For 6 crystals of four elements, density, elastic constant C11 and shear modulus were calculated with MACE-MPA-0 using MACE. The results are given below.

| crystal | structure | density (g/cm³) | C11 (GPa) | shear modulus (GPa) |
|---|---|---|---|---|
| Li2PtOsO6 | R-3 | 7.999 | 233 | 69.4 |
| RbLaHf2O6 | P4/mmm | 7.939 | 304 | 93.7 |
| Mn3Ga2Fe3C2 | P-4m2 | 7.356 | 311 | 89.0 |
| CoNiPtSi6 | P3m1 | 6.236 | 210 | 38.5 |
| GaNi4CuSe8 | F-43m | 6.173 | 98 | 26.9 |
| FeNiGe2O6 | R-3 | 5.189 | 297 | 45.5 |

A higher shear modulus mostly goes with a higher density in this table. RbLaHf2O6 and Li2PtOsO6 do not follow this tendency. RbLaHf2O6 has the higher shear modulus (93.7 GPa against 69.4 GPa), but its density is lower (7.939 g/cm³ against 7.999 g/cm³). Li2PtOsO6 has the highest density, at 7.999 g/cm³. FeNiGe2O6 has the lowest, at 5.189 g/cm³.